### Calculated mean nearest-neighbour distance, formation energy and density of crystals that contain tin

Calculations with PET-OMat-S in UPET gave the mean nearest-neighbour distance, formation energy and density shown here. The table contains 11 crystals that contain tin.

| crystal | structure | mean nearest-neighbour distance (Å) | formation energy (eV/atom) | density (g/cm³) |
|---|---|---|---|---|
| GeSnC2 | R3m | 1.8449 | 0.6827 | 6.1 |
| Ni3Sn2S2 | R-3m | 2.3426 | -0.3967 | 6.8 |
| Si6Ge7Sn | C2 | 2.4391 | 0.0402 | 4.1 |
| WSnSe5 | I4mm | 2.4690 | 0.0829 | 3.4 |
| SiSn | Pmma | 2.5395 | 0.1602 | 4.4 |
| Ni3Sn3Sb | Cm | 2.5994 | -0.2273 | 8.5 |
| GeSnSb4Se8 | P2/m | 2.7168 | -0.0695 | 6.0 |
| IrSn | NiAs type | 2.7224 | -0.2303 | 13.0 |
| AuPd3Sn4 | C2/m | 2.7604 | -0.4268 | 9.6 |
| Sn2SeS | R-3m | 2.9573 | -0.4285 | 5.5 |
| La2Sn | P6_3/mmc | 3.3353 | -0.6373 | 6.8 |

The highest formation energy in the table belongs to GeSnC2, at 0.6827 eV/atom. The lowest belongs to La2Sn, at -0.6373 eV/atom. As a rule, a higher formation energy comes with a smaller mean nearest-neighbour distance. The trend is clear but not strict. SiSn and Ni3Sn2S2 go against this tendency. SiSn has the higher formation energy of the two (0.1602 eV/atom against -0.3967 eV/atom). Yet its mean nearest-neighbour distance is larger (2.5395 Å against 2.3426 Å).